The table lists work function and maximum atomic spin moment for 6 films that contain nickel. All values were calculated with r2SCAN in the unnamed code.

| crystal | crystal structure | film | work function (eV) | max. spin moment of an atom (μB) |
|---|---|---|---|---|
| ScMnGa2Ni4(100) | – | 8 Å, Sc at the surface | 3.887 | 3.51 |
| FeNi(110) | P4/mmm | 7.0 Å | 4.611 | 3.24 |
| Fe6Co5Ni(010) | Cmmm | 11.9 Å | 4.885 | 3.14 |
| Ba3Ni3Br4F14(11-20) | – | 11 Å, Br at the surface | 5.058 | 1.80 |
| Ni4PdPt2(11-20) | R3m | 6.6 Å | 4.643 | 1.25 |
| Ba3Ni3Cl4F14(11-20) | – | 11 Å, Cl at the surface | 6.411 | 1.22 |

The largest maximum atomic spin moment in the table belongs to ScMnGa2Ni4(100). The smallest belongs to Ba3Ni3Cl4F14(11-20). There is a tendency here. A larger maximum atomic spin moment mostly means a smaller work function. Fe6Co5Ni(010) and Ni4PdPt2(11-20) are one exception. The maximum atomic spin moment of Fe6Co5Ni(010) is larger (3.14 μB against 1.25 μB). But its work function is larger (4.885 eV against 4.643 eV).